### Computed surface energy and mean nearest-neighbour distance of selected films with (0001) faces

Below are the surface energy and mean nearest-neighbour distance of 8 films with (0001) faces, each obtained from an MEAM calculation in LAMMPS 22 Jul 2025.

```
crystal       crystal structure    film  surface energy (J/m²)  mean nearest-neighbour distance (Å)
Co(0001)                    hcp  12.1 Å                    2.1                                2.467
FeCo2(0001)           CdI2 type   6.2 Å                    2.0                                2.507
Ni(0001)                    hcp  14.1 Å                    1.5                                2.476
Al3Ni2(0001)              P-3m1   9.8 Å                    1.2                                2.436
Cu(0001)                    hcp  10.3 Å                    1.2                                2.521
Ag(0001)                   R-3m  14.0 Å                    0.8                                2.851
Li(0001)                   R-3m   7.4 Å                    0.4                                3.016
Pb(0001)                    hcp  17.5 Å                    0.4                                3.443
```

A higher surface energy mostly goes with a smaller mean nearest-neighbour distance in this table. FeCo2(0001) runs against this: its surface energy is higher than that of Al3Ni2(0001) (2.0 J/m² against 1.2 J/m²), yet its mean nearest-neighbour distance is larger (2.507 Å against 2.436 Å).